**Calculated band gaps of crystals of space group P3m1 that contain phosphorus**

This table collects calculated band gaps for 11 crystals of space group P3m1 that contain phosphorus. The calculations were carried out in FLEUR MaX-R8.1 with PBEsol. Prior to the calculations reported here, each structure was relaxed with r2SCAN. Unlike the other columns, the mean atomic mass comes straight from the formula rather than from the calculations.

| crystal | band gap (eV) | mean atomic mass (u) |
|---|---|---|
| Ga3AsP2 | 1.15 | 57.67 |
| In6SbP5 | 0.00 | 80.46 |
| Ga3SbAsP | 0.00 | 72.80 |
| In3SbAsP | 0.00 | 95.35 |
| Al2InP3 | 1.18 | 43.62 |
| Ta2WMoP4 | 0.00 | 95.70 |
| AlSiP | 0.90 | 28.68 |
| AlB2SbP2 | 0.32 | 38.72 |
| Al2BP3 | 0.93 | 26.28 |
| Al3SbAsP | 0.45 | 51.43 |
| Ga6SbP5 | 0.00 | 57.91 |

On the whole, crystals with a larger band gap have a lower mean atomic mass, although the pattern is not perfect. One exception concerns Ga3AsP2 and AlB2SbP2. The band gap is larger for Ga3AsP2 (1.15 eV) than for AlB2SbP2 (0.32 eV), while the mean atomic mass of Ga3AsP2, at 57.67 u, is higher than that of AlB2SbP2, at 38.72 u. For the 6 crystals that contain antimony, the average band gap comes to 0.13 eV, against 0.83 eV for the remaining crystals.